This report covers 13 crystals that contain iodine. For each of them I calculated the density and band gap with r2SCAN+rVV10 in VASP 6.6.1, and the table gives the values.

| crystal | structure | density (g/cm³) | band gap (eV) |
|---|---|---|---|
| GaAuIN | R3m | 8.02 | 0.00 |
| BiIO | Pnma | 7.65 | 2.33 |
| GeBi2I2 | R-3m | 7.24 | 0.00 |
| HfPI | P3m1 | 6.80 | 1.97 |
| CuI | P4/nmm | 6.04 | 2.00 |
| CuI | zinc blende | 5.89 | 1.67 |
| SbTeI | P3m1 | 5.70 | 1.01 |
| CdI2 | R-3m | 5.61 | 2.44 |
| TlI | P6_3/mmc | 5.22 | 3.11 |
| NaCuI2 | R-3m | 5.17 | 1.88 |
| LaI3 | R-3 | 4.53 | 3.25 |
| Mg2IBr3 | P3m1 | 4.05 | 3.70 |
| Mg3ICl5 | P31m | 2.80 | 5.42 |

- Broadly, a crystal with a higher density has a smaller band gap in these results.
- The trend does not hold for BiIO and SbTeI. Although the density of BiIO is higher (7.65 g/cm³ compared with 5.70 g/cm³), its band gap of 2.33 eV is larger than the 1.01 eV of SbTeI.
- Of the crystals in the table, GaAuIN has the highest density (8.02 g/cm³) and Mg3ICl5 the lowest density (2.80 g/cm³).